# A table of crystals of three elements and their volume per atom, density and formation energy

Below are calculated volume per atom, density and formation energy for 15 crystals of three elements. The calculations used PET-MAD-S 1.6 and ran in UPET 0.3.1.

\begin{tabular}{lrrr}
\hline
crystal & volume per atom (Å³) & density (g/cm³) & formation energy (eV/atom) \\
\hline
GeSn3F8 (C2) & 17.5 & 4.6 & -2.35 \\
In3Ag7Au2 (Amm2) & 18.9 & 10.9 & 0.00 \\
Al4P2S3 (P-6m2) & 18.8 & 2.6 & -0.60 \\
Sc5Al2N7 (R-3m) & 10.4 & 4.3 & -1.96 \\
SrCa2F6 (I4/mmm) & 14.4 & 3.6 & -4.26 \\
Na7Pt4Sb (R3) & 25.5 & 5.8 & -0.12 \\
ZrTa5Au2 (P-4m2) & 18.1 & 15.9 & -0.08 \\
Ba2Se3S (P1) & 32.7 & 4.6 & -1.65 \\
CsHF2 (I4/mcm) & 18.1 & 3.9 & -2.42 \\
Li2HfF6 (P-31m) & 10.9 & 5.2 & -3.73 \\
Ba3Zr2Te7 (I4/mmm) & 37.7 & 5.5 & -1.50 \\
InAsF4 (Cmmm) & 18.5 & 4.0 & -1.87 \\
InAuSb2 (P3m1) & 31.8 & 7.2 & 0.03 \\
SiGe2Sb4 (P2\_1/m) & 33.4 & 4.7 & 0.35 \\
Al5InP6 (Pmm2) & 21.3 & 2.8 & -0.67 \\
\hline
\end{tabular}

The volume per atom ranges from 10.4 Å³ for Sc5Al2N7 up to 37.7 Å³ for Ba3Zr2Te7. There is a clear trend. A higher formation energy tends to come with a larger volume per atom. A few crystals may break it. In3Ag7Au2 and Ba3Zr2Te7 go against the trend. The formation energy is 0.00 eV/atom for In3Ag7Au2 and −1.50 eV/atom for Ba3Zr2Te7. But the volume per atom is 18.9 Å³ for In3Ag7Au2 and 37.7 Å³ for Ba3Zr2Te7, so it is smaller for In3Ag7Au2. 3 crystals in the table contain antimony. Their mean volume per atom is 30.2 Å³. For the rest, it is 19.8 Å³.